## Calculated formation energy and Poisson's ratio of crystals that contain aluminium

We report the formation energy and Poisson's ratio of 10 crystals that contain aluminium, calculated at the PET-OMat-S level with UPET.

| crystal | structure | formation energy (eV/atom) | Poisson's ratio |
|---|---|---|---|
| Al2InB3Sb5As | P1 | 0.2693 | 0.253 |
| Al2GaB3N6 | Cm | −0.8170 | 0.258 |
| YAlAs2 | P4/mmm | −0.7092 | 0.298 |
| AlNiCu | I4mm | −0.3463 | 0.377 |
| Al2NiCu4 | R3m | −0.0883 | 0.344 |
| Al3GaSb3P | R3m | −0.2090 | 0.258 |
| Y2Al4GaInN8 | C2/m | −0.8817 | 0.257 |
| Al2GaN3 | I4/mmm | −0.8427 | 0.223 |
| Al3GaSbAs3 | Amm2 | −0.3327 | 0.248 |
| AlGa4Sb5 | Imm2 | −0.1414 | 0.237 |

The formation energy is highest for Al2InB3Sb5As, at 0.2693 eV/atom, and lowest for Y2Al4GaInN8, at −0.8817 eV/atom. The Poisson's ratio and the formation energy do not appear to be related in any systematic way here. Comparing Al2InB3Sb5As with Y2Al4GaInN8, the Poisson's ratio is almost unchanged (0.253 and 0.257), yet the formation energy separates them clearly, with 0.2693 eV/atom and −0.8817 eV/atom.